Computed maximum zone-centre phonon frequency without LO shift, elastic constant C11 and shear modulus across crystals of space group P-3m1

For 12 crystals of space group P-3m1, the maximum zone-centre phonon frequency without LO shift, elastic constant C11 and shear modulus shown below come from calculations with SevenNet-0, run in SevenNet 0.13.0.

| crystal | max. phonon at Γ, no LO shift (cm⁻¹) | C11 (GPa) | shear modulus (GPa) |
|---|---|---|---|
| ScGaAu2Se4 | 251.35 | 57.40 | 10.8 |
| Ca2PbH6 | 979.18 | 85.41 | 23.3 |
| Ce2ZrS6 | 263.30 | 108.84 | 19.6 |
| NiPdSn2 | 189.11 | 117.24 | 17.4 |
| Na2FeCoO4 | 511.44 | 171.37 | 37.3 |
| Nb4BTe2C | 449.88 | 214.12 | 52.0 |
| Ni3PtSi2 | 377.17 | 274.43 | 14.8 |
| TaAl4C4 | 818.91 | 310.48 | 87.9 |
| Fe2Ni9Pt | 281.22 | 314.31 | 59.6 |
| Hf2VCN2 | 553.39 | 366.79 | 65.4 |
| TiNb2C3 | 583.36 | 450.41 | 131.3 |
| TaNb2C3 | 592.54 | 463.96 | 132.8 |

Ca2PbH6 tops the list for maximum zone-centre phonon frequency without LO shift with 979.18 cm⁻¹, while NiPdSn2 comes last with 189.11 cm⁻¹. Where the shear modulus is higher, the maximum zone-centre phonon frequency without LO shift is mostly higher too. Not every pair fits. With a shear modulus of 65.4 GPa, Hf2VCN2 is ahead of Ca2PbH6 at 23.3 GPa, but its maximum zone-centre phonon frequency without LO shift of 553.39 cm⁻¹ is lower than the 979.18 cm⁻¹ of Ca2PbH6. Ce2ZrS6 and Ni3PtSi2 break the pattern too: Ce2ZrS6 has the higher shear modulus of the two (19.6 GPa against 14.8 GPa), yet its maximum zone-centre phonon frequency without LO shift of 263.30 cm⁻¹ is lower than the 377.17 cm⁻¹ of Ni3PtSi2. Split the table in two. The 3 crystals that contain nickel average 282.50 cm⁻¹ in maximum zone-centre phonon frequency without LO shift, the remainder 555.93 cm⁻¹.

Whether all of these crystals can be made is a question such calculations do not answer, and a few exist only on paper.